### Volume per atom, lattice parameter b, lattice parameter c and density of crystals of space group Cmmm that contain oxygen

Here are calculated values for 7 crystals of space group Cmmm that contain oxygen, covering volume per atom, lattice parameter b, lattice parameter c and density, obtained with PBEsol+U using Quantum ESPRESSO.

```
crystal  volume per atom (Å³)  b (Å)   c (Å)  density (g/cm³)
ZnCdO2                   14.6  8.721  3.3813             5.96
MgZnO2                   12.4  7.807  3.2794             4.06
ZrSiO4                   10.3  6.548  2.9556             4.94
HfSiO4                   10.1  6.514  2.9524             7.38
TiGeO4                   10.0  6.425  2.9169             5.13
SnSiO4                    9.9  6.435  2.9540             5.87
TiSiO4                    9.1  6.290  2.8049             4.24
```

There is a general tendency for the volume per atom to be larger where the lattice parameter b is larger, with some exceptions. This does not hold for SnSiO4 and TiGeO4: the lattice parameter b of SnSiO4 is larger (6.435 Å compared with 6.425 Å), but its volume per atom is smaller, 9.9 Å³ against 10.0 Å³. The lattice parameter b is largest for ZnCdO2, at 8.721 Å, and smallest for TiSiO4, at 6.290 Å.